For each of 14 point defects in crystals that contain aluminium, the table gives the maximum shift of a host atom and outward shift of the neighbours as calculated with PBEsol in VASP 6.6.1.

| crystal | crystal structure | defect | max. shift of a host atom (Å) | mean outward shift of neighbours (Å) |
|---|---|---|---|---|
| Li4TaAlO6 | Amm2 | Al-on-Li antisite (5-fold site), cell of 36 atoms | 0.33 | -0.188 |
| Al7Co | P-6m2 | Co-on-Al antisite (site 4 of 4), cell of 32 atoms | 0.17 | -0.078 |
| Al2In3As4P | R3m | P-on-As antisite (next to 1 Al and 3 In), cell of 30 atoms | 0.07 | -0.064 |
| Al6Cu | C2/m | Cu-on-Al antisite (site 3 of 3), cell of 35 atoms | 0.15 | -0.043 |
| AlIn3SbP3 | R3m | P-on-Al antisite, cell of 32 atoms | 0.25 | -0.001 |
| AlRu | CsCl type | Ru vacancy, cell of 31 atoms | 0.01 | 0.001 |
| Sc2AlInO6 | R3 | O vacancy (site 2 of 2), cell of 39 atoms | 0.31 | 0.002 |
| AlGa2In2P5 | R3m | P-on-Ga antisite (site 1 of 2), cell of 30 atoms | 0.14 | 0.034 |
| Al8Cu3Pt | C222 | Al-on-Cu antisite (site 2 of 3), cell of 36 atoms | 0.11 | 0.072 |
| LiAlBr4 | Cmmm | Li-on-Al antisite, cell of 48 atoms | 0.50 | 0.108 |
| AlGaIn2As4 | P3m1 | In-on-Ga antisite, cell of 32 atoms | 0.15 | 0.118 |
| ZrHfAl4C5 | R3m | C vacancy (site 1 of 5), cell of 32 atoms | 0.16 | 0.132 |
| Al3AsP2 | P3m1 | Al-on-P antisite (site 2 of 2), −1.2% biaxial strain in the (0001) plane, cell of 24 atoms | 0.26 | 0.160 |
| Al2CuO4 | spinel | Al vacancy, cell of 27 atoms | 0.21 | 0.184 |

The largest outward shift of the neighbours belongs to the Al vacancy in Al2CuO4 and the smallest outward shift of the neighbours to the Al-on-Li antisite in Li4TaAlO6. The outward shift of the neighbours does not follow the maximum shift of a host atom in any clear way here.